# Crystals of space group R3m: calculated longitudinal speed of sound and shear modulus

I ran PET-OMat-S calculations in UPET 0.3.1 for 15 crystals of space group R3m, and the table gives the resulting longitudinal speed of sound and shear modulus.

```
crystal       longitudinal speed of sound (km/s)  shear modulus (GPa)
CuAuI2                                     2.668                10.04
Cs2Rb2Au7Sn2                               2.393                10.46
Cd5Hg3SeS7                                 3.586                16.95
GaInSb2                                    3.537                20.49
Zn4CdS5                                    4.992                29.11
AlInSbP                                    4.597                29.21
Al2Ga2SbAs3                                4.833                35.13
Al7Sb2As2P3                                5.807                36.02
Be3CdSeS3                                  5.764                39.65
TiCoRu3Si10                                6.444                47.70
TiCoNiSi3                                  6.792                60.08
Fe2CoNi2                                   5.343                60.53
GaAlN2                                     8.486               114.88
TaNbMoC2                                   6.424               123.65
Ti4AlCN4                                   9.524               145.59
```

Of all the crystals in the table, Ti4AlCN4 came out with the highest longitudinal speed of sound, 9.524 km/s, while Cs2Rb2Au7Sn2 came out with the lowest longitudinal speed of sound, 2.393 km/s. Crystals with a higher longitudinal speed of sound mostly had a higher shear modulus as well.

One exception was Al7Sb2As2P3: its longitudinal speed of sound was higher than that of Fe2CoNi2 (5.807 km/s against 5.343 km/s), yet its shear modulus was lower (36.02 GPa against 60.53 GPa). The 3 crystals that contain titanium had a mean longitudinal speed of sound of 7.587 km/s, against 4.869 km/s for the rest.